Crystals that contain hafnium: mean nearest-neighbour distance and density

The workflow computed mean nearest-neighbour distance and density for 14 crystals that contain hafnium. It used SevenNet-l3i5 as the method and SevenNet as the program. The results are collected in the following table. The chemical formula alone gives the mean atomic mass. It is listed for reference, not as a calculated result.

\begin{tabular}{lrrr}
\hline
crystal & mean nearest-neighbour distance (Å) & mean atomic mass (u) & density (g/cm³) \\
\hline
HfSi4GeN8 (Pm) & 1.7696 & 34.0 & 4.7 \\
Hf2GeO6 (C2) & 1.8393 & 58.4 & 4.6 \\
ZrHfTi2O8 (I-4) & 1.9086 & 41.1 & 6.2 \\
Hf2VWO8 (C222) & 2.0218 & 60.0 & 7.3 \\
Hf3TiO8 (P-4m2) & 2.0239 & 59.3 & 9.0 \\
Mg4HfSnO8 (P2/m) & 2.0545 & 37.3 & 5.4 \\
Hf4Cr2C3N3 (Pm) & 2.1041 & 74.7 & 10.9 \\
SrCaHfNbO6 (F-43m) & 2.2105 & 49.5 & 6.0 \\
Mg2ZrHfO6 (P4/mmm) & 2.2134 & 41.4 & 5.0 \\
HfNbN2 (P4/mmm) & 2.2451 & 74.9 & 11.0 \\
ZrHfCo2Ni2Si4 (C2/m) & 2.3742 & 61.7 & 7.5 \\
HfTiW2Si4 (Pmm2) & 2.5892 & 88.3 & 9.3 \\
HfGe3Sn4 (P3m1) & 2.6415 & 108.9 & 6.0 \\
Hf4CdPd (C2/m) & 2.9504 & 155.5 & 12.4 \\
\hline
\end{tabular}

Crystals with a higher mean atomic mass mostly have a larger mean nearest-neighbour distance as well. Compare Hf2GeO6 with Mg4HfSnO8. The mean atomic mass is 58.4 u for Hf2GeO6 and 37.3 u for Mg4HfSnO8, so it is higher for Hf2GeO6. The mean nearest-neighbour distance is 1.8393 Å for Hf2GeO6 and 2.0545 Å for Mg4HfSnO8, which is smaller for Hf2GeO6.